### Results for crystals that contain tantalum: densities of states near the Fermi level

The following table holds densities of states near the Fermi level of 9 crystals that contain tantalum, as computed with HSE06 in the unnamed plane-wave code. Before these calculations, another method, r2SCAN, relaxes the crystal structures. The mean atomic mass is not a calculated result. It follows directly from the formula.

| crystal | structure | mean atomic mass (u) | DOS within 0.2 eV of the Fermi level (states/eV per atom) |
|---|---|---|---|
| Ta3Pd2 | I4/mmm | 151.14 | 0.499 |
| Ta4Cu3 | P6/mmm | 130.63 | 0.521 |
| Hf2TaSi2 | P4/mbm | 118.82 | 0.271 |
| Ta4NbC4 | I4/m | 96.08 | 0.279 |
| TiTa2Si2 | P4/mbm | 93.19 | 0.190 |
| TaWMoP3 | R3 | 92.28 | 0.406 |
| TiTa2Si6 | C222 | 64.25 | 0.191 |
| ZrTiTaSi6 | P2 | 54.28 | 0.232 |
| TiTaAl6 | P4/mmm | 48.84 | 0.231 |

Among these crystals, Ta4Cu3 shows the highest density of states near the Fermi level (0.521 states/eV per atom), while TiTa2Si2 shows the lowest (0.190 states/eV per atom). The table shows the mean atomic mass mostly following the density of states near the Fermi level: higher density of states near the Fermi level, higher mean atomic mass. ZrTiTaSi6 and TiTa2Si2 do not fit the tendency. With the higher density of states near the Fermi level (0.232 states/eV per atom against 0.190 states/eV per atom), ZrTiTaSi6 still has the lower mean atomic mass (54.28 u against 93.19 u). For the 4 entries that contain titanium, the mean density of states near the Fermi level comes to 0.211 states/eV per atom. The other entries give 0.395 states/eV per atom.